**Computed elastic constant C44 and volume per atom of crystals of space group I-4**

The following data cover 18 crystals of space group I-4. For each, the table gives the elastic constant C44 and volume per atom, calculated with PET-MAD-S 1.6+D3(BJ) in UPET 0.3.1.

```
crystal     C44 (GPa)  volume per atom (Å³)
Mg2SiSnN4       137.0                 12.07
Al5AsN4         144.8                 12.20
ZnAlBS4          54.4                 18.43
AlGa4P5          64.8                 20.00
AlGaAg2S4        24.8                 21.02
ZnAlInS4         34.6                 21.92
Ga4SbAsP2        55.5                 22.43
AlGa4As5         53.1                 22.47
GaAsS4           30.1                 23.40
Ga4InAs5         48.8                 23.48
InAsS4           20.7                 25.50
TiSnS4           20.4                 25.66
GaInAg2Se4       16.2                 25.92
HfTiS4           12.8                 26.19
Al5Sb4As         40.1                 27.66
AlGa4Sb5         37.1                 28.55
CaIn2Se4         11.4                 28.59
GaInAg2Te4       18.9                 31.77
```

The elastic constant C44 ranges from 11.4 GPa for CaIn2Se4 to 144.8 GPa for Al5AsN4. As a rule, crystals with a higher elastic constant C44 have a smaller volume per atom, though the tendency is not strict. Compare Ga4InAs5 with AlGaAg2S4: the elastic constant C44 of Ga4InAs5 is higher (48.8 GPa against 24.8 GPa), while its volume per atom is larger (23.48 Å³ against 21.02 Å³). This runs against the tendency. Consider AlGa4P5 64.8 GPa, AlGa4As5 53.1 GPa, AlGa4Sb5 37.1 GPa. Here one element moves down its group while the rest stay the same, and the elastic constant C44 decreases each time.